Crystals of space group Cm, calculated band gap and density

The band gap and density given here for 13 crystals of space group Cm were calculated, with r2SCAN as the method and the unnamed code as the code.

```json
[
  {"crystal": "ZrTaV4", "band gap (eV)": 0.0, "density (g/cm³)": 8.4},
  {"crystal": "Ba2MgInSiGe", "band gap (eV)": 0.0, "density (g/cm³)": 4.6},
  {"crystal": "V2Mo2Si7Ge", "band gap (eV)": 0.0, "density (g/cm³)": 5.9},
  {"crystal": "TiNb2VO8", "band gap (eV)": 0.0, "density (g/cm³)": 4.5},
  {"crystal": "SiGe4C7", "band gap (eV)": 0.0, "density (g/cm³)": 4.7},
  {"crystal": "InB5P6", "band gap (eV)": 0.0, "density (g/cm³)": 3.6},
  {"crystal": "ZnAg2SnSe3S", "band gap (eV)": 0.2, "density (g/cm³)": 5.5},
  {"crystal": "In5As4P", "band gap (eV)": 0.3, "density (g/cm³)": 5.4},
  {"crystal": "Al2GaInAsP3", "band gap (eV)": 1.5, "density (g/cm³)": 3.8},
  {"crystal": "MgHgS2", "band gap (eV)": 1.5, "density (g/cm³)": 4.9},
  {"crystal": "MgZn2Te3", "band gap (eV)": 1.8, "density (g/cm³)": 4.9},
  {"crystal": "HfMoO5", "band gap (eV)": 2.1, "density (g/cm³)": 5.9},
  {"crystal": "Ca3NbVO8", "band gap (eV)": 3.9, "density (g/cm³)": 3.6}
]
```

For these crystals, knowing the density tells you little about the band gap.